**The mean nearest-neighbour distance and density of crystals of four elements**

For 16 crystals of four elements I calculated the mean nearest-neighbour distance and density with PET-OMat-S, using UPET, and the following table sets out the results.

```
crystal     structure  mean nearest-neighbour distance (Å)  density (g/cm³)
In2CuAgSe4      I-42m                               2.5195             5.50
Y2Sc2GaN5          Cm                               2.1881             5.31
LiCrSeS           R3m                               2.4982             4.09
KAlTeS           Pmm2                               2.6001             2.85
GaSbTe2S         Imm2                               2.8743             5.90
Si4GeSnC2          Pm                               2.0599             4.02
ScCu2PS2       I4/mmm                               2.4225             3.99
La2Ga4NiPd       Amm2                               2.6615             7.17
ZnCu2GeS4       I-42m                               2.2989             4.29
ZrHfGe2O8        C222                               1.9519             5.91
KLaCr2O6       P4/mmm                               2.0789             5.38
Mg3SiGe2N6       P31m                               1.8342             3.84
Ta2FeBiO8          Cm                               2.0072             8.00
Cs2CaZnBr6      Fm-3m                               2.9426             4.10
Li2HfWO6           R3                               1.9724             7.14
Li2MgMn3O8       R-3m                               1.9436             3.82
```

If there is a connection between density and mean nearest-neighbour distance in these crystals, the table does not show it clearly.